Calculated band gaps of crystals that contain selenium

In the table below, 13 crystals that contain selenium are listed together with their band gaps, which were calculated with evGW0@PBEsol using VASP 6.6.1. All calculations were performed on structures previously relaxed with HSE06+D3. Unlike the other columns, the mean atomic mass was not calculated but derived from the formula.

```
crystal	structure	mean atomic mass (u)	band gap (eV)
H2SeC4N	P2_1/c	17.88	5.0
In8Se5S3	Cm	88.10	1.3
InSe	R-3m	96.90	1.1
Se2C	Pbcn	56.65	4.7
Se2C	Pa-3	56.65	5.3
InSe	P6_3/mmc	96.90	1.3
Mg2Al2Se5	P-3m1	55.27	2.7
Se2C	Cmce	56.65	4.7
Ga8Se5S3	P3m1	65.55	2.2
Se2C	P4_2/mnm	56.65	4.9
Se2C	rutile	56.65	5.0
In8Se7S	R3m	93.96	1.2
In8SeS7	R3m	76.37	1.7
```

For most entries, a larger band gap is accompanied by a lower mean atomic mass. Se2C (Pa-3) and Mg2Al2Se5 run against this tendency. Although Se2C (Pa-3) has the larger band gap (5.3 eV, compared with 2.7 eV for Mg2Al2Se5), its mean atomic mass of 56.65 u is higher than the 55.27 u of Mg2Al2Se5. For the 6 crystals that contain carbon, the mean band gap is 4.9 eV. For the remaining crystals it is 1.6 eV. Se2C (Pa-3) is found to have the largest band gap in the table (5.3 eV), while InSe (R-3m) has the smallest (1.1 eV).